# Survey of films that contain sulfur with respect to electron affinity, ionisation energy, mean nearest-neighbour distance and band gap

Calculations with r2SCAN+rVV10 in the unnamed plane-wave code were carried out for 9 films that contain sulfur. The table gives the resulting electron affinity, ionisation energy, mean nearest-neighbour distance and band gap.

```
crystal,crystal structure,film,electron affinity (eV),ionisation energy (eV),mean nearest-neighbour distance (Å),band gap (eV)
PbS(110),rock salt,18.8 Å,4.040,4.4,2.85,0.33
Pb3SeS2(010),Immm,12.0 Å,3.101,4.6,2.76,1.52
CdPbSeS(11-20),R3m,10.4 Å,3.513,5.4,2.61,1.87
AlCu2BS4(100),I-4,7.6 Å,4.269,5.7,2.02,1.43
PdS2(010),Pbca,5.6 Å,4.975,5.7,2.15,0.73
InTlS2(100),I4/mcm,11.6 Å,4.718,6.1,2.69,1.36
KCSN(010),Pbcm,13.1 Å,1.621,6.2,1.71,4.58
ZnS(11-20),wurtzite,3.8 Å,2.947,6.6,2.24,3.61
CdSO4(100),Pmn2_1,13.0 Å,4.308,7.9,1.60,3.61
```

No crystal in the table exceeds the ionisation energy of CdSO4(100), which is 7.9 eV, and none falls below that of PbS(110), which is 4.4 eV. As a rule, the crystals whose ionisation energy is higher are those whose mean nearest-neighbour distance is smaller. The tendency is not without exceptions. One departure from the trend concerns ZnS(11-20) and AlCu2BS4(100). With an ionisation energy of 6.6 eV, ZnS(11-20) lies above AlCu2BS4(100) at 5.7 eV, but its mean nearest-neighbour distance, 2.24 Å, is larger than that of AlCu2BS4(100), 2.02 Å. The mean ionisation energy is 4.8 eV for the 3 crystals that contain lead and 6.4 eV for all other crystals in the table. InTlS2(100) and KCSN(010) differ little in ionisation energy, with 6.1 eV and 6.2 eV respectively, but considerably in mean nearest-neighbour distance, with 2.69 Å and 1.71 Å.